Table of band gap, electron affinity and ionisation energy for films that contain potassium

We ran r2SCAN calculations in VASP 6.6.1 for 16 films that contain potassium and report their band gap, electron affinity and ionisation energy in the following table. We did not relax the structures with the same method: that step was done with PBEsol.

```
crystal	crystal structure	film	band gap (eV)	electron affinity (eV)	ionisation energy (eV)
K2SeCl2O5(010)	–	11 Å, Se at the surface	2.6	3.53	6.178
KCl(110)	–	9 Å, K at the surface	5.2	0.92	6.146
KF(110)	rock salt	9.4 Å	5.5	0.42	5.946
K2Na3Cl5(001)	–	14 Å, K at the surface	5.5	0.37	5.844
KNaI2(11-20)	R-3m	7.1 Å	3.9	1.56	5.510
KLaTiO4(100)	P4/nmm	9.5 Å	2.9	1.76	4.678
KMg3Tl2Bi3(100)	–	7 Å, Tl at the surface	0.5	4.09	4.559
KBiS2(11-20)	–	10 Å, K at the surface	1.5	3.01	4.479
KMgBi(100)	–	7 Å, K at the surface	0.7	3.01	3.726
CsKS(110)	half-Heusler	13.7 Å	2.2	1.13	3.321
KSnAs(10-10)	–	7 Å, As at the surface	0.5	2.72	3.253
K2Sn2AsP(10-10)	–	7 Å, P at the surface	0.5	2.62	3.129
K3AuGe4(100)	Pmmn	13.1 Å	0.7	2.37	3.064
K4HgP2(11-20)	R-3m	5.6 Å	0.8	1.27	2.099
K4ZnAs2(11-20)	R-3m	5.7 Å	0.8	1.30	2.084
K2PdO2(010)	Immm	10.5 Å	0.4	1.56	1.990
```

In most cases, the crystal with the larger band gap also has the higher ionisation energy. Compare K4HgP2(11-20) and KMg3Tl2Bi3(100): K4HgP2(11-20) has a larger band gap, 0.8 eV against 0.5 eV, and still its ionisation energy of 2.099 eV is lower than the 4.559 eV of KMg3Tl2Bi3(100). The 3 crystals that contain chlorine have a mean band gap of 4.4 eV, the others one of 1.6 eV.